# Calculated maximum zone-centre phonon frequency without LO shift, density and minimum optical phonon frequency of crystals that contain antimony

The maximum zone-centre phonon frequency without LO shift, density and minimum optical phonon frequency given here for 14 crystals that contain antimony are calculated values (PET-OMat-S, UPET).

```
crystal                max. phonon at Γ, no LO shift (cm⁻¹)  density (g/cm³)  min. optical phonon at Γ (cm⁻¹)
Ga2InAuSb4 (Pmm2)                                    202.98            6.182                             26.6
ZnCdSb4 (F222)                                       159.57            5.989                             30.6
TlSbS2 (R-3m)                                        231.21            6.151                             32.0
InAlSb2 (R3m)                                        295.23            4.810                             35.9
Cu3SbTe4 (Pm-3m)                                     203.97            7.170                             40.6
BaCaSb4 (Pm)                                         172.06            5.576                             41.2
AlGa3SbAs3 (Pm)                                      340.22            4.779                             46.4
Ga2BSb2As (Imm2)                                     521.17            5.462                             52.4
Ga5SbAs4 (Imm2)                                      248.80            5.117                             54.0
Ga2InSbAs2 (I-4m2)                                   226.02            5.237                             54.1
GaCu6Sb (Pmm2)                                       221.05            8.681                             65.1
NiCuSbAs (P3m1)                                      244.13            7.743                             99.2
LuPtSb (half-Heusler)                                139.74           11.733                            126.9
NaFeSb2O6 (R3)                                       665.46            4.977                            129.7
```

With some exceptions, the crystals with a higher maximum zone-centre phonon frequency without LO shift are those with a lower density. Compared with BaCaSb4, NiCuSbAs has a higher maximum zone-centre phonon frequency without LO shift (244.13 cm⁻¹ against 172.06 cm⁻¹) and nevertheless a higher density (7.743 g/cm³ against 5.576 g/cm³). The same deviation occurs for GaCu6Sb relative to ZnCdSb4. The higher maximum zone-centre phonon frequency without LO shift belongs to GaCu6Sb (221.05 cm⁻¹ vs. 159.57 cm⁻¹), but its density is higher (8.681 g/cm³ vs. 5.989 g/cm³). Grouping the table by whether the crystals contain copper gives a mean density of 7.865 g/cm³ for those 3 crystals and 6.001 g/cm³ for the others.